Summary of mean nearest-neighbour distance and band gap for sheets that contain zirconium

Listed below are 10 sheets that contain zirconium together with their mean nearest-neighbour distance and band gap. These values were obtained from r2SCAN+D3(BJ) calculations in the unnamed plane-wave code.

```
crystal               form  mean nearest-neighbour distance (Å)  band gap (eV)
Zr3Hf2S10         2 layers                                 2.55          1.474
Zr2TiSnN4Cl4      3 layers                                 2.20          1.734
ZrTiP2Cl2         3 layers                                 2.48          0.859
ZrSnS4        single layer                                 2.56          0.660
ZrHf2TiS8         2 layers                                 2.50          0.925
ZrHfS4            3 layers                                 2.54          1.453
ZrS3          single layer                                 2.34          1.504
ZrTe5         single layer                                 2.89          0.000
YZrCl2            2 layers                                 2.69          0.000
Zr3TiSe8      single layer                                 2.56          0.607
```

A tendency is apparent: where the mean nearest-neighbour distance is larger, the band gap is usually smaller. The tendency is not followed by Zr3Hf2S10 and ZrTiP2Cl2. Here Zr3Hf2S10 has the larger mean nearest-neighbour distance, 2.55 Å compared with 2.48 Å, while its band gap of 1.474 eV is larger than the value of 0.859 eV for ZrTiP2Cl2. For ZrSnS4 and ZrHfS4, the mean nearest-neighbour distance differs only slightly (2.56 Å against 2.54 Å), whereas the band gap differs markedly (0.660 eV against 1.453 eV).